Crystals that contain arsenic and their calculated mean nearest-neighbour distance, minimum optical phonon frequency, maximum zone-centre phonon frequency without LO shift and formation energy

We take 7 crystals that contain arsenic and compare their mean nearest-neighbour distance, minimum optical phonon frequency, maximum zone-centre phonon frequency without LO shift and formation energy, calculated with PBE using VASP 6.6.1.

```
crystal            mean nearest-neighbour distance (Å)  min. optical phonon at Γ (cm⁻¹)  max. phonon at Γ, no LO shift (cm⁻¹)  formation energy (eV/atom)
K2Ca2BiAs (P4mm)                                  3.20                             40.0                                198.12                     -0.7682
SrCd2As2 (P-3m1)                                  2.85                             59.0                                157.29                     -0.6300
Y2Pt2SbAs (R3m)                                   2.79                             54.0                                197.12                     -1.1682
AlSbAs2 (R3m)                                     2.55                             36.7                                369.07                     -0.0640
GaAlAs2 (P-4m2)                                   2.48                             86.3                                357.88                     -0.4138
Al3InAs2P2 (Pmm2)                                 2.45                             61.7                                418.53                     -0.4581
GaBAs2 (R3m)                                      2.20                             84.5                                624.24                      0.0420
```

As the formation energy goes up, the maximum zone-centre phonon frequency without LO shift mostly goes up with it. The trend fails for SrCd2As2 and K2Ca2BiAs. SrCd2As2 leads in formation energy, -0.6300 eV/atom to -0.7682 eV/atom, and yet its maximum zone-centre phonon frequency without LO shift of 157.29 cm⁻¹ is lower than the 198.12 cm⁻¹ of K2Ca2BiAs. The formation energy spans from Y2Pt2SbAs, at -1.1682 eV/atom, to GaBAs2, at 0.0420 eV/atom.